**Computed minimum direct gap, effective electron mass and effective hole mass for crystals of four elements**

This memo covers 6 crystals of four elements. Their minimum direct gap, effective electron mass and effective hole mass come from PW91 calculations run in FLEUR and are given in the table that follows. Keep in mind that the geometries come from an earlier relaxation with r2SCAN.

```
crystal     structure  minimum direct gap (eV)  electron mass (mₑ)  hole mass (mₑ)
Zn4TeSe2S        P3m1                      0.4                 0.1            0.26
MgSnTeSe         P3m1                      0.5                 0.2            0.22
ZrTiSn2O6       Fm-3m                      1.8                 0.3            0.38
Cs2AgSbCl6      Fm-3m                      2.3                 0.4            0.41
MgPbTeSe         P3m1                      1.9                 0.4            0.50
La2ScAlO6        I4/m                      3.6                 0.7            0.95
```

The minimum direct gap spans a range from 0.4 eV for Zn4TeSe2S up to 3.6 eV for La2ScAlO6. Sorting by effective electron mass and by minimum direct gap gives broadly similar orders, since crystals with a larger effective electron mass tend to have a larger minimum direct gap. For the 3 crystals that contain selenium, the mean minimum direct gap comes to 0.9 eV. For all others it comes to 2.6 eV.